I ran LDA calculations in GPAW for 11 films with (11-20) faces. The table gives their electron affinity and band gap. The crystal structures had been relaxed beforehand with PBEsol, a different method from the one used here.

<table>
<tr><th>crystal</th><th>crystal structure</th><th>film</th><th>electron affinity (eV)</th><th>band gap (eV)</th></tr>
<tr><td>Na2HCl(11-20)</td><td>–</td><td>7 Å, Cl at the surface</td><td>1.780</td><td>3.2</td></tr>
<tr><td>LiInTe2(11-20)</td><td>P3m1</td><td>4.5 Å</td><td>3.733</td><td>2.0</td></tr>
<tr><td>MgCdTe2(11-20)</td><td>P3m1</td><td>9.1 Å</td><td>3.874</td><td>2.0</td></tr>
<tr><td>HgCdSe2(11-20)</td><td>P3m1</td><td>4.3 Å</td><td>3.955</td><td>1.8</td></tr>
<tr><td>Y2Al3Ga5N10(11-20)</td><td>–</td><td>8 Å, Y at the surface</td><td>2.289</td><td>1.8</td></tr>
<tr><td>Cd2HgTe2Se(11-20)</td><td>P3m1</td><td>4.5 Å</td><td>3.935</td><td>1.6</td></tr>
<tr><td>InAuTe2(11-20)</td><td>P3m1</td><td>4.5 Å</td><td>3.884</td><td>1.4</td></tr>
<tr><td>GeTe(11-20)</td><td>R3m</td><td>8.3 Å</td><td>4.101</td><td>0.6</td></tr>
<tr><td>Cd3Ge5Pb2N10(11-20)</td><td>–</td><td>8 Å, Pb at the surface</td><td>4.448</td><td>0.5</td></tr>
<tr><td>GeSnTe2(11-20)</td><td>C2/m</td><td>8.6 Å</td><td>4.101</td><td>0.4</td></tr>
<tr><td>B10Sb2P3N5(11-20)</td><td>–</td><td>7 Å, Sb at the surface</td><td>4.304</td><td>0.4</td></tr>
</table>

Electron affinity and band gap mostly move in opposite directions. Where the electron affinity is larger, the band gap is usually smaller. MgCdTe2(11-20) and Y2Al3Ga5N10(11-20) go against this. MgCdTe2(11-20) has the larger electron affinity, 3.874 eV against 2.289 eV. Yet its band gap is larger, 2.0 eV against 1.8 eV. Likewise, HgCdSe2(11-20) and InAuTe2(11-20) do not follow it. For electron affinity, HgCdSe2(11-20) comes out at 3.955 eV and InAuTe2(11-20) at 3.884 eV, so HgCdSe2(11-20) has the larger electron affinity. For band gap, HgCdSe2(11-20) gives 1.8 eV and InAuTe2(11-20) gives 1.4 eV, so the band gap of HgCdSe2(11-20) is larger. 3 crystals in the table contain germanium. Their mean band gap is 0.5 eV, against 1.8 eV for the others.